The density and volume per atom shown below were computed for 10 crystals that contain silicon using PET-OMAD-S in UPET 0.3.1. The column for mean atomic mass is derived from the chemical formula rather than from the calculations.

| crystal | structure | density (g/cm³) | volume per atom (Å³) | mean atomic mass (u) |
|---|---|---|---|---|
| TaPtSi2 | Pmn2_1 | 12.39 | 14.49 | 108.0 |
| Hf2Ru3MoSi3 | Amm2 | 10.51 | 14.75 | 93.4 |
| Zr2SiGe3 | C2 | 6.86 | 17.29 | 71.4 |
| Si3Sn | Pmn2_1 | 3.64 | 23.13 | 50.7 |
| Si4GeSn | P3m1 | 3.72 | 22.62 | 50.6 |
| CuSi | CsCl type | 5.88 | 12.94 | 45.8 |
| Si6SnC | R3m | 3.34 | 18.60 | 37.4 |
| Si2SnO6 | C2/c | 4.09 | 12.22 | 30.1 |
| Si3Ge2C5 | R3m | 4.39 | 10.96 | 29.0 |
| SiH2S | P4/mmm | 2.10 | 12.31 | 15.5 |

At one end of the range stands TaPtSi2, with a density of 12.39 g/cm³, and at the other SiH2S, with 2.10 g/cm³. On the whole, the density is higher where the mean atomic mass is higher, although the trend is not strict. An example of an exception is provided by Si3Sn and Si3Ge2C5. The mean atomic mass is higher for Si3Sn (50.7 u) than for Si3Ge2C5 (29.0 u), but the density is lower for Si3Sn, at 3.64 g/cm³ against 4.39 g/cm³. Although the atoms of Si3Sn are heavier, it is the less dense of the two because they take up more room, with a volume per atom of 23.13 Å³ against 10.96 Å³ for Si3Ge2C5. Since density is the mean atomic mass divided by the volume per atom, this larger volume accounts for the result. If we separate the 4 crystals that contain tin from the rest, their mean density is 3.70 g/cm³, against 7.02 g/cm³ for the others.